The table lists band gap and formation energy for 10 crystals that contain magnesium. All values were calculated at the PBEsol level with GPAW.

| crystal | structure | band gap (eV) | formation energy (eV/atom) |
|---|---|---|---|
| MgNb3 | Fm-3m | 0.0 | 0.3073 |
| Y2MgC2 | P-6m2 | 0.0 | 0.2000 |
| MgGeBi2 | I-42d | 0.0 | 0.0969 |
| MgCd4Hg3Se4S4 | P3m1 | 0.3 | -0.5419 |
| MgHfB4 | Pmmm | 0.0 | -0.5598 |
| MgHgS2 | R-3m | 1.5 | -0.7708 |
| Mg4GeBr4 | P-43m | 0.6 | -0.8148 |
| BaCaMg4P4 | P2/m | 1.1 | -0.9440 |
| MgZn4O5 | I-4 | 1.1 | -1.6948 |
| MgZn3O4 | Pm | 1.2 | -1.7636 |

On the whole, the formation energy is lower in crystals whose band gap is larger. The tendency does not hold for MgHgS2 compared with MgZn4O5. MgHgS2 has the larger band gap, 1.5 eV against 1.1 eV. Its formation energy of -0.7708 eV/atom is still higher than the -1.6948 eV/atom of MgZn4O5.